# Crystals of space group Pmn2_1 that contain phosphorus: lattice parameter a, bulk modulus and Young's modulus

This page gathers lattice parameter a, bulk modulus and Young's modulus for 6 crystals of space group Pmn2_1 that contain phosphorus. None of these numbers are measured. They come from SevenNet-l3i5 calculations run in SevenNet.

| crystal | a (Å) | bulk modulus (GPa) | Young's modulus (GPa) |
|---|---|---|---|
| Co2ReWP2 | 3.737 | 253.76 | 171 |
| MnCo2WP2 | 3.614 | 226.78 | 180 |
| MnCo2MoP2 | 3.615 | 194.02 | 159 |
| Co2AsP | 3.287 | 158.86 | 153 |
| MnFeCo2P2 | 3.506 | 132.70 | 156 |
| Ni2PI | 3.326 | 73.27 | 51 |

If you compare pairs of crystals, the one with the higher Young's modulus mostly also has the larger lattice parameter a. The tendency does not hold for MnCo2WP2 and Co2ReWP2. The Young's modulus of MnCo2WP2 is 180 GPa and that of Co2ReWP2 is 171 GPa, but the lattice parameter a of MnCo2WP2 (3.614 Å) is smaller than that of Co2ReWP2 (3.737 Å).

Some of these crystals exist only on paper, and calculations of this kind do not show whether they can be made.